The table below lists the electron affinity, surface energy and band gap of 10 films that contain arsenic, as calculated with PBEsol in PySCF.

\begin{tabular}{lrrrrr}
\hline
crystal & crystal structure & film & electron affinity (eV) & surface energy (J/m²) & band gap (eV) \\
\hline
Al3SbAs2(010) & Imm2 & 12.4 Å & 4.3 & 0.8 & 0.436 \\
AlB2Sb2As(11-20) & P3m1 & 3.8 Å & 4.0 & 0.8 & 1.020 \\
Al5SbAs4(100) & I-4m2 & 4.1 Å & 3.6 & 0.6 & 1.318 \\
Al2InSbAs2(010) & Imm2 & 8.5 Å & 4.1 & 0.6 & 0.487 \\
Al2InAs3(100) & I-4m2 & 4.1 Å & 3.8 & 0.6 & 1.562 \\
AlBAs2(11-20) & R3m & 3.7 Å & 3.9 & 0.5 & 1.450 \\
CdAs(010) & Pbca & 11.7 Å & 4.1 & 0.5 & 0.431 \\
InAs(10-10) & wurtzite & 14.9 Å & 4.5 & 0.5 & 0.387 \\
In2SbAs(11-20) & R3m & 4.5 Å & 3.6 & 0.4 & 1.248 \\
KSn2AsBr2(11-20) & P-6m2 & 6.3 Å & 4.1 & 0.3 & 0.191 \\
\hline
\end{tabular}

The data indicate that electron affinity and band gap tend to move in opposite directions. A larger electron affinity is mostly accompanied by a smaller band gap. One exception is Al3SbAs2(010), compared with KSn2AsBr2(11-20). Although the electron affinity of Al3SbAs2(010) is larger (4.3 eV against 4.1 eV), its band gap (0.436 eV) is larger than that of KSn2AsBr2(11-20) (0.191 eV). A second exception is given by AlBAs2(11-20) and In2SbAs(11-20). Of the two, the larger electron affinity belongs to AlBAs2(11-20) (3.9 eV, against 3.6 eV for In2SbAs(11-20)), while its band gap of 1.450 eV is nonetheless larger than the 1.248 eV of In2SbAs(11-20).